### Crystals of space group Ima2 that contain fluorine: lattice parameter c and lattice parameter b

For 8 crystals of space group Ima2 that contain fluorine, the lattice parameter c and lattice parameter b were calculated with PBE+U, using VASP 6.6.1. The results are given in the following table.

\begin{tabular}{lrr}
\hline
crystal & c (Å) & b (Å) \\
\hline
Li2InCoF7 & 7.893 & 6.97 \\
Na2CrCdF7 & 7.769 & 7.70 \\
Na2MnInF7 & 7.695 & 7.83 \\
Li2ZnNiF7 & 7.532 & 6.81 \\
FeCoAg2F7 & 7.456 & 7.89 \\
Li2Ni2F7 & 7.421 & 6.77 \\
MgCoAg2F7 & 7.374 & 7.65 \\
Na2ZnFeF7 & 7.334 & 7.62 \\
\hline
\end{tabular}

For these crystals, the lattice parameter b was not a useful guide to the lattice parameter c, as the two showed no clear relation. The lattice parameter c ranged from 7.334 Å for Na2ZnFeF7 to 7.893 Å for Li2InCoF7.